A table of elastic constant C11 and lattice parameter a for crystals of space group P-43m

For 18 crystals of space group P-43m the table gives elastic constant C11 and lattice parameter a, each value calculated at the SevenNet-0 level with SevenNet.

```
crystal	C11 (GPa)	a (Å)
Na3LuCdSe4	43.2	6.43
ZnCd3Te4	44.1	6.52
Li2Zn3Te4	45.0	6.28
NaLiZn3Te4	45.7	6.35
Na2Zn3Te4	50.1	6.52
Zn3CdTe4	52.5	6.29
Ge3Sn5	55.1	6.33
ZnCd3Se4	57.2	6.09
Ga4Sb3P	61.2	6.03
Y3ZnTlP4	61.4	6.48
Zn3CdSe4	68.3	5.86
ZnCd3S4	69.3	5.82
Zn3CdS4	88.2	5.57
Y4ZnAs4O	88.6	6.10
GaIn3P4	91.0	5.84
Ga4PN3	128.3	4.83
Y4ZnP4O	132.5	5.92
Zn3CdO4	141.3	4.76
```

On the whole, the larger the lattice parameter a, the lower the elastic constant C11, as a rule rather than without fail. The tendency does not hold for every pair. Y3ZnTlP4 has the larger lattice parameter a (6.48 Å against 6.28 Å for Li2Zn3Te4), yet its elastic constant C11 of 61.4 GPa is higher than that of Li2Zn3Te4, at 45.0 GPa. If you split the table, the 3 crystals that contain oxygen come to a mean elastic constant C11 of 120.8 GPa, and the rest to 64.0 GPa. If you run down the column, Zn3CdO4 has the highest elastic constant C11 at 141.3 GPa, and Na3LuCdSe4 has the lowest at 43.2 GPa. For Zn3CdSe4 and Y4ZnP4O the lattice parameter a barely differs (5.86 Å, 5.92 Å), whereas the elastic constant C11 clearly does (68.3 GPa, 132.5 GPa).